# Density of states near the Fermi level and volume per atom for a set of crystals that contain molybdenum

For 13 crystals that contain molybdenum, the density of states near the Fermi level and volume per atom were calculated with PBE using CP2K, and the results are collected in the following table.

| crystal | structure | DOS within 0.2 eV of the Fermi level (states/eV per atom) | volume per atom (Å³) |
|---|---|---|---|
| TiCoRuMo | Pmmm | 1.3 | 13.980 |
| TaMo | R-3m | 1.0 | 17.416 |
| VMoN2 | P4/mmm | 0.9 | 9.601 |
| AgMo | WC type | 0.8 | 16.688 |
| NbMoSi | P3m1 | 0.7 | 16.743 |
| Li2ZrMoO4 | P-6m2 | 0.6 | 10.284 |
| TiMoC | P3m1 | 0.6 | 12.713 |
| Al4CoMo | R-3m | 0.6 | 16.498 |
| WMo3 | R-3m | 0.6 | 15.832 |
| MoH | P4_2/mmc | 0.6 | 9.609 |
| Ti2MoN3 | I4/mmm | 0.6 | 9.790 |
| W2Mo | Fmmm | 0.5 | 15.985 |
| IrMoO5 | Amm2 | 0.3 | 13.233 |

With 1.3 states/eV per atom, TiCoRuMo shows the highest density of states near the Fermi level of the set, whereas IrMoO5, at 0.3 states/eV per atom, shows the lowest density of states near the Fermi level. As far as this table shows, the density of states near the Fermi level cannot be told from the volume per atom.